Crystals that contain nitrogen compared by maximum atomic spin moments

For this exercise we calculated the maximum atomic spin moments of 16 crystals that contain nitrogen with PBE, using CP2K, and collected the results in the table. The crystal structures had been relaxed with PBEsol before these calculations. The column with the mean atomic mass comes straight from the formula, not from the calculations.

| crystal | structure | max. spin moment of an atom (μB) | mean atomic mass (u) |
|---|---|---|---|
| MnMoCN | P-6m2 | 2.388 | 44.2 |
| Zr3CrMo2N6 | P3m1 | 2.526 | 50.1 |
| Hf5CrN6 | P4/mmm | 3.036 | 85.7 |
| Ti4CrMoN6 | C2/m | 2.501 | 35.3 |
| Cr2NClF2 | Pmmm | 2.509 | 31.9 |
| CrWN2 | P-62m | 1.835 | 66.0 |
| NiN2O6 | Pa-3 | 1.587 | 20.3 |
| Ta2Cr3CN4 | Amm2 | 0.570 | 58.6 |
| GaCo3N | Pm-3m | 0.915 | 52.1 |
| ZrHf2Cr3N6 | Amm2 | 2.959 | 57.4 |
| Fe2NO5 | I4_1/amd | 3.773 | 25.7 |
| HfTiCrN3 | P3m1 | 2.359 | 53.4 |
| Ni2Cu2N | P4/mmm | 0.308 | 51.7 |
| TiInCo2N | P4/mmm | 1.139 | 58.9 |
| Nb2CrWN4 | Fmm2 | 1.710 | 59.7 |
| HfTi2N3 | R32 | 0.571 | 52.7 |

Sorting the crystals by maximum atomic spin moment does not bring any order into the mean atomic mass. Of the crystals in the table, Fe2NO5 has the largest maximum atomic spin moment, 3.773 μB, and Ni2Cu2N has the smallest, 0.308 μB.